**Calculated effective hole mass and band gap for crystals that contain aluminium**

For 6 crystals that contain aluminium I calculated the effective hole mass and band gap with BLYP, using VASP, and collected the results in the table below. The crystal structures were relaxed beforehand with PBE, not with the method used for these values. Band gaps calculated with BLYP are usually smaller than measured ones.

```
crystal	structure	hole mass (mₑ)	band gap (eV)
LaY3Al4O12	Im-3m	0.8	3.1
Al6AsPN4	Cm	1.0	2.4
Al3AsN2	Cmc2_1	1.0	2.0
YAl5N6	C2/m	0.5	2.0
AlB6Sb7	R3	0.2	0.9
Al3Ga2CuO8	P1	6.1	0.4
```

For these crystals, knowing the band gap doesn't tell you much about the effective hole mass. If you sort by band gap, LaY3Al4O12 comes out on top with 3.1 eV and Al3Ga2CuO8 at the bottom with 0.4 eV.